For 8 crystals of space group Fm-3m, the bulk modulus and Debye temperature given below were calculated with PET-OMat-S using UPET.

```
crystal    bulk modulus (GPa)  elastic Debye temperature (K)
Ba2HgTeO6               102.7                          281.7
Rb2KAlF6                 38.1                          303.3
SrCaTi2O6               170.2                          702.4
Ni7Sb                   177.7                          390.2
Cu7Ge                   123.9                          314.4
Ir7W                    344.5                          413.9
Ba2CaTeO6               103.8                          436.9
Rb2WBr6                   9.0                          100.8
```

A higher bulk modulus tends to go with a higher Debye temperature. The tendency does not hold for Ni7Sb and Ba2CaTeO6: the bulk modulus of Ni7Sb is higher (177.7 GPa against 103.8 GPa), while its Debye temperature is lower (390.2 K against 436.9 K). The bulk modulus ranges from 9.0 GPa for Rb2WBr6 to 344.5 GPa for Ir7W.